The table lists the effective electron mass and mean nearest-neighbour distance of 10 crystals of space group P3m1. All values were calculated with r2SCAN in VASP.

```
crystal	electron mass (mₑ)	mean nearest-neighbour distance (Å)
CdZnS2	0.176	2.39
Zn3Te2Se	0.130	2.55
MgHgTe2	0.067	2.81
Zn3BeS4	0.232	2.25
Zn5HgTe6	0.089	2.66
LaAlInN3	0.508	2.28
Ga5InP6	0.197	2.37
AlGa3Sb4	0.052	2.66
Zn2TeSe	0.132	2.51
LuYO3	0.812	2.23
```

- The effective electron mass is largest for LuYO3 and smallest for AlGa3Sb4. The values are 0.812 mₑ and 0.052 mₑ.
- In most pairs of crystals, the one with the larger effective electron mass has the smaller mean nearest-neighbour distance.
- MgHgTe2 and AlGa3Sb4 break the tendency. With 0.067 mₑ, the effective electron mass of MgHgTe2 is larger than the 0.052 mₑ of AlGa3Sb4. Its mean nearest-neighbour distance, 2.81 Å, is larger than the 2.66 Å of AlGa3Sb4.
- 4 crystals in the table contain tellurium. Their mean effective electron mass is 0.105 mₑ. The others average 0.330 mₑ.